The table lists the elastic constant C33, longitudinal speed of sound, Young's modulus and lattice parameter a of 16 crystals of space group I-4m2 that contain tellurium, calculated with PBEsol in VASP 6.6.1.

<table>
<tr><th>crystal</th><th>C33 (GPa)</th><th>longitudinal speed of sound (km/s)</th><th>Young's modulus (GPa)</th><th>a (Å)</th></tr>
<tr><td>Be2Cd3TeS4</td><td>96.2</td><td>4.4</td><td>50.72</td><td>3.87</td></tr>
<tr><td>Be4CdTe5</td><td>91.2</td><td>4.3</td><td>79.16</td><td>4.06</td></tr>
<tr><td>Zn2Cd3TeS4</td><td>78.0</td><td>4.2</td><td>51.19</td><td>4.07</td></tr>
<tr><td>Zn3TeSe2</td><td>80.4</td><td>4.1</td><td>69.16</td><td>4.10</td></tr>
<tr><td>Zn3Te2Se</td><td>74.3</td><td>4.0</td><td>65.38</td><td>4.20</td></tr>
<tr><td>Cd5TeSe4</td><td>60.4</td><td>3.5</td><td>40.60</td><td>4.37</td></tr>
<tr><td>ZnCd2Te2Se</td><td>62.7</td><td>3.5</td><td>46.10</td><td>4.39</td></tr>
<tr><td>ZnHg2Te3</td><td>57.0</td><td>3.0</td><td>43.83</td><td>4.50</td></tr>
<tr><td>Mg2HgTe2Se</td><td>44.4</td><td>3.4</td><td>35.96</td><td>4.50</td></tr>
<tr><td>Cd3Te2Se</td><td>55.3</td><td>3.3</td><td>38.97</td><td>4.51</td></tr>
<tr><td>Cd2HgTe2Se</td><td>54.1</td><td>3.1</td><td>38.86</td><td>4.52</td></tr>
<tr><td>Hg3Te2Se</td><td>53.1</td><td>2.8</td><td>37.50</td><td>4.54</td></tr>
<tr><td>Mg2Cd3Te5</td><td>48.7</td><td>3.4</td><td>34.95</td><td>4.59</td></tr>
<tr><td>Mg3Hg2Te5</td><td>46.2</td><td>3.2</td><td>33.86</td><td>4.60</td></tr>
<tr><td>CdHg4Te5</td><td>50.2</td><td>2.8</td><td>37.82</td><td>4.62</td></tr>
<tr><td>Sc2GeTe4</td><td>123.1</td><td>4.1</td><td>77.68</td><td>5.82</td></tr>
</table>

A steady fall of the longitudinal speed of sound is found along the series Zn3Te2Se 4.0 km/s, Cd3Te2Se 3.3 km/s, Hg3Te2Se 2.8 km/s, in which a single element is replaced by the next one down its group. A tendency is seen for the elastic constant C33 to be higher where the longitudinal speed of sound is higher. An exception to this tendency is Mg2HgTe2Se: its longitudinal speed of sound is higher than that of ZnHg2Te3 (3.4 km/s against 3.0 km/s), yet its elastic constant C33 is lower (44.4 GPa against 57.0 GPa). A mean longitudinal speed of sound of 3.0 km/s is obtained for the 6 crystals that contain mercury, compared with 3.9 km/s for the others.